### Data brief on crystals of four elements: minimum direct gap and volume per atom

Below are the minimum direct gap and volume per atom of 11 crystals of four elements, each calculated with PBE+D4 using CP2K.

| crystal | structure | minimum direct gap (eV) | volume per atom (Å³) |
|---|---|---|---|
| CsLaAl2As2 | Pm | 0.3 | 33.96 |
| Rb2CuSbBr6 | P-3m1 | 1.2 | 32.27 |
| Rb2CaH2Cl2 | P4/mmm | 3.8 | 29.88 |
| Na4SrSe2F2 | P4/mmm | 1.4 | 27.86 |
| K2NaGaP2 | Ibam | 1.4 | 25.27 |
| Al6Sb3AsP2 | Pmm2 | 0.9 | 24.88 |
| AlGa2InAs4 | R3m | 0.2 | 24.36 |
| Al4SbAs2P | Pmm2 | 0.8 | 23.56 |
| AlGa4As3P2 | R3m | 0.8 | 21.77 |
| Al4As2PN | I-4 | 1.0 | 18.23 |
| Li2AlGaO4 | Pc | 4.0 | 10.49 |

The largest volume per atom in the table belongs to CsLaAl2As2, at 33.96 Å³, and the smallest to Li2AlGaO4, at 10.49 Å³. Sorting by volume per atom does not bring the minimum direct gap into any recognisable order. For the 4 entries that contain gallium, the mean volume per atom comes to 20.47 Å³. For the others it is 27.23 Å³.